Films with (001) faces that contain carbon: density of states near the Fermi level and work function

The table below lists the density of states near the Fermi level and work function of 6 films with (001) faces that contain carbon, calculated with LDA in GPAW 26.7.0. Prior to these calculations, the structures had been relaxed with r2SCAN.

| crystal | crystal structure | film | DOS within 0.2 eV of the Fermi level (states/eV per atom) | work function (eV) |
|---|---|---|---|---|
| YC2(001) | I4/mmm | 6.1 Å | 0.30 | 4.664 |
| TiTa2C3(001) | Immm | 18.7 Å | 0.34 | 4.337 |
| ZrTa2C3(001) | I4/mmm | 20.3 Å | 0.36 | 4.070 |
| Ta2NbC3(001) | Cmcm | 6.7 Å | 0.37 | 3.932 |
| Hf2NbC3(001) | I4/mmm | 6.8 Å | 0.29 | 3.827 |
| TaC(001) | rock salt | 4.4 Å | 0.35 | 3.746 |

Knowledge of the density of states near the Fermi level of a crystal in this table gives little indication of its work function. Among the entries, YC2(001) has the largest work function, at 4.664 eV, and TaC(001) has the smallest work function, at 3.746 eV.